**Tabulated mean nearest-neighbour distance and surface energy of films that contain gallium**

The table below lists the mean nearest-neighbour distance and surface energy of 14 films that contain gallium, as calculated with SevenNet-0 in SevenNet 0.13.0.

| crystal | crystal structure | film | mean nearest-neighbour distance (Å) | surface energy (J/m²) |
|---|---|---|---|---|
| Ga3In2Sb5(11-20) | R3m | 6.7 Å | 2.7146 | 0.3 |
| Ga2InSb2As(11-20) | P3m1 | 8.6 Å | 2.5922 | 0.4 |
| Al2Ga3Sb4As(010) | Cm | 4.3 Å | 2.5656 | 0.3 |
| AlGa2In2As5(11-20) | R3m | 6.2 Å | 2.4933 | 0.5 |
| AlGaInAs3(11-20) | P3m1 | 6.2 Å | 2.4831 | 0.5 |
| Ga3AlAs4(11-20) | P3m1 | 8.0 Å | 2.4618 | 0.5 |
| Ga3CoCu(11-20) | P3m1 | 6.2 Å | 2.4179 | 0.8 |
| Ga5As4P(100) | Imm2 | 6.0 Å | 2.4112 | 0.6 |
| AlGaAsP(010) | Cm | 17.7 Å | 2.3904 | 0.7 |
| Al2GaInP4(11-20) | P3m1 | 5.9 Å | 2.3702 | 0.6 |
| GaAlP2(11-20) | P3m1 | 3.9 Å | 2.3229 | 0.6 |
| Al2Ga2AsN3(010) | Cm | 8.4 Å | 1.9628 | 0.3 |
| GaN(110) | zinc blende | 11.0 Å | 1.9313 | 1.6 |
| GaAl3N4(11-20) | R-3m | 5.8 Å | 1.9252 | 2.7 |

The data indicate that surface energy and mean nearest-neighbour distance tend to move in opposite directions. A higher surface energy is mostly accompanied by a smaller mean nearest-neighbour distance. This does not hold for Ga3CoCu(11-20) and Al2Ga2AsN3(010). The surface energy is 0.8 J/m² for Ga3CoCu(11-20) and 0.3 J/m² for Al2Ga2AsN3(010), whereas the mean nearest-neighbour distance is 2.4179 Å for Ga3CoCu(11-20) and 1.9628 Å for Al2Ga2AsN3(010), so that the mean nearest-neighbour distance of Ga3CoCu(11-20) is larger. The largest mean nearest-neighbour distance in the table belongs to Ga3In2Sb5(11-20) (2.7146 Å). The smallest belongs to GaAl3N4(11-20) (1.9252 Å).